# Elastic constant C11, lattice parameter a and Young's modulus for a set of crystals with the rock-salt structure: calculated values

Listed below are 8 crystals with the rock-salt structure together with their elastic constant C11, lattice parameter a and Young's modulus. Each value is the result of a PW91 calculation performed in VASP 6.6.1.

| crystal | C11 (GPa) | a (Å) | Young's modulus (GPa) |
|---|---|---|---|
| NbN | 640.92 | 4.4576 | 326.8 |
| VN | 615.98 | 4.1263 | 415.6 |
| HfN | 588.87 | 4.5382 | 391.1 |
| ZrN | 533.66 | 4.5984 | 376.5 |
| ScN | 393.05 | 4.5154 | 373.7 |
| InN | 251.03 | 4.7086 | 234.6 |
| GeS | 171.06 | 5.4409 | 116.4 |
| GeSe | 160.08 | 5.6690 | 106.6 |

The lattice parameter a ranges from 4.1263 Å for VN to 5.6690 Å for GeSe. Across the table, the lattice parameter a tends to decrease as the elastic constant C11 increases, though not in every case. The tendency does not hold for NbN and VN: with 640.92 GPa the elastic constant C11 of NbN is higher than the 615.98 GPa of VN, while the lattice parameter a of NbN, 4.4576 Å, is larger than that of VN, 4.1263 Å.